Density and lattice parameter a of crystals with the cubic Laves structure: calculated values

Calculations with PET-OMAD-S in UPET gave the density and lattice parameter a of 9 crystals with the cubic Laves structure, which the table reports. The column of mean atomic mass is derived from the formula alone.

| crystal | density (g/cm³) | a (Å) | mean atomic mass (u) |
|---|---|---|---|
| BaPt2 | 14.16 | 7.909 | 175.8 |
| SrPt2 | 13.63 | 7.752 | 159.3 |
| Au2Ge | 13.69 | 7.679 | 155.5 |
| LaRu2 | 10.26 | 7.614 | 113.7 |
| HfMo2 | 11.68 | 7.496 | 123.5 |
| ScGa2 | 6.01 | 7.416 | 61.5 |
| CaNi2 | 5.93 | 7.065 | 52.5 |
| NbCr2 | 8.06 | 6.873 | 65.6 |
| TaBe2 | 9.71 | 6.481 | 66.3 |

The mean atomic mass and the lattice parameter a tend to rise together: where the mean atomic mass is higher, the lattice parameter a is mostly larger as well. The tendency does not hold for TaBe2 compared with ScGa2. Although the mean atomic mass of TaBe2 is higher, at 66.3 u against 61.5 u, its lattice parameter a of 6.481 Å is smaller than the 7.416 Å of ScGa2. The lattice parameter a is largest for BaPt2, at 7.909 Å, and smallest for TaBe2, at 6.481 Å.